Here we collect Poisson's ratio and longitudinal speed of sound of 15 crystals that contain oxygen, each value calculated with rigid-ion Morse using LAMMPS.

```
crystal               Poisson's ratio  longitudinal speed of sound (km/s)
SiGe2SnO8 (Cmmm)                0.263                               8.819
Mg4ScAlO7 (P6_3/mmc)            0.356                               8.287
SrCaZr2O6 (Cmmm)                0.257                               7.835
BaCaZr2O6 (Fm-3m)               0.264                               7.793
Sr3Zr2SnO9 (Cmmm)               0.262                               7.362
BaCaZr2O6 (Cmcm)                0.266                               7.298
Ca2TiSnO6 (R3)                  0.294                               7.271
MgZn4O5 (C2/m)                  0.251                               7.086
Ca4ZnO5 (R-3m)                  0.311                               7.040
BaSc2TiO6 (Imm2)                0.306                               6.744
Mg3ZnSn2O8 (Pm)                 0.322                               6.334
SrMgO2 (R-3m)                   0.315                               6.005
TiSiO4 (Pmc2_1)                 0.055                               5.607
TiSiO4 (P2_1)                  -0.365                               4.496
BaO (NiAs type)                 0.294                               3.878
```

For this set, knowing the Poisson's ratio tells us little about the longitudinal speed of sound. The 3 crystals that contain silicon have a mean Poisson's ratio of -0.016. The others average 0.291. The Poisson's ratio spans from -0.365 for TiSiO4 (P2_1) to 0.356 for Mg4ScAlO7.